**Crystals of space group Fm-3m, elastic constant C11 and Young's modulus**

The table lists elastic constant C11 and Young's modulus for 18 crystals of space group Fm-3m, calculated with PET-OMat-S in UPET 0.3.1.

```
crystal    C11 (GPa)  Young's modulus (GPa)
FeW3           305.7                  217.9
Li3As           54.5                   71.4
AlPd7          187.9                  115.2
Cu6PtAs        186.9                  126.3
NiCu6Pt        196.9                  153.9
Fe3Si          264.4                  248.8
Ti2SnPbO6      276.7                  220.6
RbKCu2F6       108.5                   82.7
Sr2GaSbO6      241.2                  216.2
La2TiVO6       318.5                  165.6
Sr2NiWS6        78.1                   34.1
SrCaRu2O6      242.6                  146.6
Pd7Sb          174.9                  104.8
Y2Sc6CN         97.0                   66.3
AuPt7          265.4                  125.1
Ni7Sb          232.9                  176.7
Au7W           168.1                   49.7
Ca2NiMoO6      242.5                  169.4
```

Crystals with a higher Young's modulus mostly have a higher elastic constant C11 as well. One exception: Ni7Sb, with Young's modulus 176.7 GPa, has an elastic constant C11 of 232.9 GPa, while AuPt7, with Young's modulus 125.1 GPa, has 265.4 GPa. So Ni7Sb has the higher Young's modulus but its elastic constant C11 is lower.